### Density of states near the Fermi level and work function computed for films with (100) faces

The table below lists the density of states near the Fermi level and work function of 6 films with (100) faces, all calculated with BLYP in VASP 6.6.1. Each structure was first relaxed with PBEsol, and these calculations started from the result.

| crystal | crystal structure | film | DOS within 0.2 eV of the Fermi level (states/eV per atom) | work function (eV) |
|---|---|---|---|---|
| TlCu2Se2(100) | I4/mmm | 3.8 Å | 0.3 | 4.64 |
| Cu2GeSe2S(100) | Imm2 | 11.7 Å | 0.4 | 4.92 |
| TaNb3N4(100) | Imm2 | 7.4 Å | 0.5 | 3.72 |
| HfPtGe2(100) | Pmn2_1 | 7.6 Å | 0.6 | 4.06 |
| LaRu2Si2(100) | I4/mmm | 4.2 Å | 0.8 | 3.82 |
| ScTaAl2(100) | Pmn2_1 | 5.7 Å | 0.9 | 3.15 |

The work function tends to run against the density of states near the Fermi level, being smaller for most crystals whose density of states near the Fermi level is higher. A counterexample is Cu2GeSe2S(100), whose density of states near the Fermi level (0.4 states/eV per atom) is higher than that of TlCu2Se2(100) (0.3 states/eV per atom) but whose work function (4.92 eV) is larger than the value for TlCu2Se2(100) (4.64 eV). The highest density of states near the Fermi level in the table belongs to ScTaAl2(100), at 0.9 states/eV per atom, while TlCu2Se2(100) has the lowest, at 0.3 states/eV per atom.